Listed here are 6 crystals of space group I4/m that contain nitrogen with their lattice parameter c and mean nearest-neighbour distance. I obtained every value from optB88-vdW calculations run in SIESTA.

<table>
<tr><th>crystal</th><th>c (Å)</th><th>mean nearest-neighbour distance (Å)</th></tr>
<tr><td>ZrHf4N5</td><td>4.5632</td><td>2.26</td></tr>
<tr><td>YSc4N5</td><td>4.6120</td><td>2.23</td></tr>
<tr><td>Sc4GaN5</td><td>4.4902</td><td>2.23</td></tr>
<tr><td>Sc4AlN5</td><td>4.4681</td><td>2.18</td></tr>
<tr><td>ZrW4N5</td><td>4.4745</td><td>2.12</td></tr>
<tr><td>ZrTi4N5</td><td>4.3539</td><td>2.11</td></tr>
</table>

- Where the lattice parameter c is larger, the mean nearest-neighbour distance tends to be larger too.
- YSc4N5 goes against this. Its lattice parameter c is larger than that of ZrHf4N5 (4.6120 Å against 4.5632 Å), yet its mean nearest-neighbour distance is smaller (2.23 Å against 2.26 Å).
- I find the largest value of mean nearest-neighbour distance for ZrHf4N5, 2.26 Å, and the smallest for ZrTi4N5, 2.11 Å.